Minimum optical phonon frequency, formation energy and mean nearest-neighbour distance of crystals that contain zinc

SIESTA was used to calculate minimum optical phonon frequency, formation energy and mean nearest-neighbour distance at the LDA level for 13 crystals that contain zinc, and the table reports the values obtained.

```
crystal,structure,min. optical phonon at Γ (cm⁻¹),formation energy (eV/atom),mean nearest-neighbour distance (Å)
ZnAu2,cubic Laves,-74.84,0.259,2.81
Na2MgZnAs2,P-4m2,104.16,-0.553,2.72
MgZnSbI,P3m1,19.01,-0.296,2.64
Zn2BiBr,R3m,22.94,-0.032,2.64
ZnPbS2,R-3m,84.92,-0.603,2.64
Zn3CuSn2,Pmm2,39.90,0.193,2.56
MgZnSe2,Pmc2_1,47.08,-0.906,2.47
Zn2PBr,P3m1,38.79,-0.373,2.34
ZnAl2S4,spinel,116.04,-1.224,2.34
Zn2SiSnP4,I-4,88.42,-0.222,2.31
Cu2ZnSnS4,I-4,76.56,-0.604,2.28
Mg2ZnCdO4,R-3m,102.31,-2.432,2.13
MgZnO2,R3m,112.44,-2.440,1.95
```

On the whole, formation energy decreases as minimum optical phonon frequency increases. Entries with a higher minimum optical phonon frequency mostly show a lower formation energy. Compare Na2MgZnAs2 (minimum optical phonon frequency 104.16 cm⁻¹, formation energy -0.553 eV/atom) with MgZnSe2 (minimum optical phonon frequency 47.08 cm⁻¹, formation energy -0.906 eV/atom). Here the crystal with the higher minimum optical phonon frequency has the higher formation energy.

Another exception occurs for Zn3CuSn2 relative to MgZnSbI. Minimum optical phonon frequency: 39.90 cm⁻¹ for Zn3CuSn2, 19.01 cm⁻¹ for MgZnSbI, so the minimum optical phonon frequency of Zn3CuSn2 is higher. Formation energy: 0.193 eV/atom for Zn3CuSn2, -0.296 eV/atom for MgZnSbI, so the formation energy of Zn3CuSn2 is higher. The 5 crystals that contain magnesium have a mean formation energy of -1.325 eV/atom. The others have a mean of -0.326 eV/atom. Of all entries, ZnAu2 has the highest formation energy, 0.259 eV/atom, and MgZnO2 the lowest, -2.440 eV/atom. Remark on the phonon table: frequencies below zero stand for imaginary modes, and a structure that has them is not stable in the given form.